### Crystals of space group F-43m and their formation energy, minimum direct gap and volume per atom

Below you will find 8 crystals of space group F-43m. Their formation energy, minimum direct gap and volume per atom were computed with PBE in VASP.

| crystal | formation energy (eV/atom) | minimum direct gap (eV) | volume per atom (Å³) |
|---|---|---|---|
| Al5AgSe8 | -0.7383 | 0.43 | 22.4 |
| CaCdCo4O8 | -1.3194 | 0.68 | 10.9 |
| MoSBr | -0.8197 | 0.78 | 21.2 |
| CaZnRh4O8 | -1.1662 | 0.88 | 12.1 |
| Al5CuS8 | -0.9987 | 1.48 | 17.9 |
| MgAl4SnO8 | -2.5656 | 2.17 | 10.8 |
| KSrLaWO6 | -2.6365 | 2.58 | 15.9 |
| SrBIF4 | -2.7380 | 4.67 | 18.4 |

Among these crystals, SrBIF4 has the largest minimum direct gap (4.67 eV) and Al5AgSe8 the smallest (0.43 eV). If you compare pairs of crystals, the one with the larger minimum direct gap mostly has the lower formation energy. Not every pair follows this. For Al5CuS8 the minimum direct gap is 1.48 eV and the formation energy is -0.9987 eV/atom. For CaCdCo4O8 they are 0.68 eV and -1.3194 eV/atom. So the larger minimum direct gap here comes with the higher formation energy.